## Calculated density and volume per atom for crystals that contain antimony

For 12 crystals that contain antimony, we calculated the density and volume per atom with SevenNet-l3i5, using SevenNet. The results are collected in the following table. Keep in mind that the mean atomic mass comes from the chemical formula, not from the calculations.

| crystal | structure | density (g/cm³) | volume per atom (Å³) | mean atomic mass (u) |
|---|---|---|---|---|
| GaIn2Sb3 | P-3m1 | 6.67 | 27.6 | 110.8 |
| Sc5Al2Sb7 | C2/m | 5.30 | 25.3 | 80.8 |
| AlGa3Sb3N | P3m1 | 5.08 | 25.1 | 76.9 |
| TaMoSb2O8 | I-4 | 6.83 | 13.1 | 54.0 |
| Li2NbSbO6 | R3 | 4.58 | 11.8 | 32.5 |
| Ga3SbAs2 | Imm2 | 5.19 | 25.6 | 80.1 |
| In2Ni6BiSb | Pmm2 | 9.31 | 16.3 | 91.3 |
| Li9BiSb2 | Immm | 3.95 | 18.1 | 42.9 |
| NbSbO4 | Cmmm | 5.57 | 13.9 | 46.4 |
| PbSbAsO6 | P-31c | 6.47 | 14.3 | 55.5 |
| Ga5BiSb4 | R3m | 5.72 | 30.3 | 104.5 |
| Ag3Bi2SbTe6 | P-3m1 | 7.62 | 29.6 | 135.7 |

- Ga5BiSb4 has the largest volume per atom of all entries (30.3 Å³), while Li2NbSbO6 has the smallest (11.8 Å³).
- Crystals with a higher mean atomic mass mostly have a larger volume per atom as well.
- This does not hold for TaMoSb2O8 and Li9BiSb2. The mean atomic mass of TaMoSb2O8 is higher (54.0 u against 42.9 u), but its volume per atom of 13.1 Å³ is smaller than the 18.1 Å³ of Li9BiSb2.
- If you take only the 4 crystals that contain oxygen, the mean volume per atom is 13.3 Å³, compared with 24.7 Å³ for the rest.